### Zirconium-doped crystals that contain oxygen: computed gap between filled and empty levels and maximum atomic spin moment

The table lists 7 zirconium-doped crystals that contain oxygen. For each, the gap between filled and empty levels and maximum atomic spin moment come from HSE06 calculations run in VASP 6.6.1. Before these calculations, the structures were relaxed with r2SCAN, a different method.

| crystal | crystal structure | defect | gap between filled and empty levels (eV) | max. spin moment of an atom (μB) |
|---|---|---|---|---|
| LiLa2FeO6 | R-3 | Zr-doped, cell of 40 atoms | 2.042 | 2.804 |
| LuScTa2O8 | P2 | Zr-doped, cell of 24 atoms | 0.264 | 0.301 |
| Na3BiO4 | P2/c | Zr-doped, cell of 32 atoms | 1.430 | 0.427 |
| Ba2LaTaO6 | R-3 | Zr-doped, cell of 40 atoms | 0.000 | 0.149 |
| BiFeO3 | R3c | Zr-doped, cell of 40 atoms | 0.811 | 4.153 |
| KNbO3 | Amm2 | Zr-doped, cell of 40 atoms | 0.000 | 0.077 |
| Al2O3 | Pbcn | Zr-doped, cell of 40 atoms | 1.712 | 0.718 |

In most cases, the crystal with the larger gap between filled and empty levels also has the larger maximum atomic spin moment. An exception is Zr-doped Al2O3: its gap between filled and empty levels is larger than that of Zr-doped BiFeO3 (1.712 eV against 0.811 eV), yet its maximum atomic spin moment is smaller (0.718 μB against 4.153 μB). Of the crystals in the table, Zr-doped BiFeO3 has the largest maximum atomic spin moment, 4.153 μB, and Zr-doped KNbO3 the smallest maximum atomic spin moment, 0.077 μB.